For 15 crystals that contain barium, the elastic constants C11 below were calculated with PBE using VASP. The mean atomic mass is not a calculated result. It follows directly from the formula.

\begin{tabular}{lrrr}
\hline
crystal & structure & mean atomic mass (u) & C11 (GPa) \\
\hline
Ba3Sb & Fm-3m & 133.44 & 8 \\
Ba2Te3 & I4\_1md & 131.49 & 47 \\
Ba2TeO & R-3m & 104.56 & 47 \\
BaPbO2 & P4/mmm & 94.13 & 124 \\
KBa4P3O & I4/mcm & 77.48 & 57 \\
Ba2BiSbO6 & Fm-3m & 70.14 & 230 \\
Ba2Ta2O7 & Fd-3m & 68.05 & 242 \\
Ba2ScTaO6 & P4/mmm & 59.66 & 299 \\
Ba2GaSbO6 & P4/mmm & 56.21 & 260 \\
Ba2TiSnO6 & Fm-3m & 53.72 & 262 \\
BaCaSn2O6 & P4/mmm & 51.08 & 264 \\
BaNa2S2 & P-3m1 & 49.49 & 61 \\
BaSrTi2O6 & Fm-3m & 41.67 & 295 \\
BaNaGaF6 & P312 & 38.23 & 74 \\
BaB6 & Pm-3m & 28.88 & 382 \\
\hline
\end{tabular}

In this set, BaB6 has the highest elastic constant C11: 382 GPa. Ba3Sb lies at the other end, with 8 GPa. The elastic constant C11 and the mean atomic mass tend to move in opposite directions in this table. A crystal with a higher elastic constant C11 will most often have a lower mean atomic mass. A few may break the pattern. Here is a case that breaks the rule. Ba2ScTaO6 has an elastic constant C11 of 299 GPa, BaNaGaF6 one of 74 GPa. So the elastic constant C11 is higher for Ba2ScTaO6. Its mean atomic mass is 59.66 u, though, and that is higher than 38.23 u for BaNaGaF6.